**Calculated values of gap between filled and empty levels and maximum atomic spin moment: point defects in crystals that contain oxygen**

The table lists the gap between filled and empty levels and maximum atomic spin moment of 11 point defects in crystals that contain oxygen, calculated with PBEsol in SIESTA. All structures used here had previously been relaxed with PBE.

```
crystal    crystal structure                                                             defect  gap between filled and empty levels (eV)  max. spin moment of an atom (μB)
ZrHf2MoO8               Amm2                          O vacancy (site 3 of 6), cell of 23 atoms                                     0.763                              1.68
SiGeN2O                   Cm                                       Si vacancy, cell of 29 atoms                                     0.356                              0.88
Ta2O5                   Cmmm                                          N-doped, cell of 28 atoms                                     0.472                              0.75
La2HfWO8                  Pc                         La vacancy (site 1 of 2), cell of 23 atoms                                     0.214                              0.67
MgZnO2                   R3m  P-doped, +3% biaxial strain in the (0001) plane, cell of 28 atoms                                     0.000                              0.62
GaInCdO4                Imma                                       Cd vacancy, cell of 27 atoms                                     0.000                              0.53
YNbO4                   P2/c                                   H interstitial, cell of 25 atoms                                     0.056                              0.50
Si3GeO8                  P-4                                          B-doped, cell of 24 atoms                                     0.280                              0.42
ZnAlInO4                 R3m                                       Zn vacancy, cell of 48 atoms                                     0.000                              0.33
LaNbO4                I4_1/a                                         Ba-doped, cell of 24 atoms                                     0.000                              0.09
ZrSiO4                I4_1/a                                         Lu-doped, cell of 24 atoms                                     0.000                              0.08
```

Crystals with a larger gap between filled and empty levels generally have a larger maximum atomic spin moment as well, though not without exception. B-doped Si3GeO8 and P-doped MgZnO2 run against this trend. The gap between filled and empty levels of B-doped Si3GeO8 is larger (0.280 eV versus 0.000 eV), while its maximum atomic spin moment is smaller (0.42 μB versus 0.62 μB).